Collected here are the mean nearest-neighbour distance, density and formation energy of 7 crystals that contain zinc, as obtained from PBE calculations in VASP 6.6.1. The mean atomic mass follows from the chemical formula alone and is not a result of the calculations.

```
crystal	mean nearest-neighbour distance (Å)	density (g/cm³)	formation energy (eV/atom)	mean atomic mass (u)
ZnAlAg6 (P4/mmm)	2.89	8.975	-0.0418	92
ZnCd2Te3 (P-3m1)	2.98	6.861	-0.2326	112
SrCaZn5Ni5 (Cmm2)	2.58	6.462	-0.2447	62
Zn3HgTeSe2S (Pm)	2.50	5.735	-0.4828	89
ZnGe3O4 (Cmmm)	2.28	5.668	-0.7732	43
Mg5Zn3Se8 (R3m)	2.73	4.790	-0.8568	59
ZnSiS3 (R3c)	2.29	3.635	-0.3807	38
```

A tendency can be seen for the mean atomic mass to be higher in crystals whose density is higher. For ZnAlAg6 and ZnCd2Te3 the tendency does not hold. With 8.975 g/cm³, the density of ZnAlAg6 is higher than the 6.861 g/cm³ of ZnCd2Te3, yet its mean atomic mass, 92 u, is lower than 112 u. The lower density of ZnCd2Te3 compared with ZnAlAg6, in spite of its heavier atoms, comes from the larger space each atom takes up. With a volume per atom of 27.1 Å³ against 17.1 Å³, the volume term outweighs the mass term. For Zn3HgTeSe2S, the density is 5.735 g/cm³ and the mean atomic mass is 89 u. For ZnGe3O4, the density is nearly the same at 5.668 g/cm³, while the mean atomic mass is clearly different at 43 u.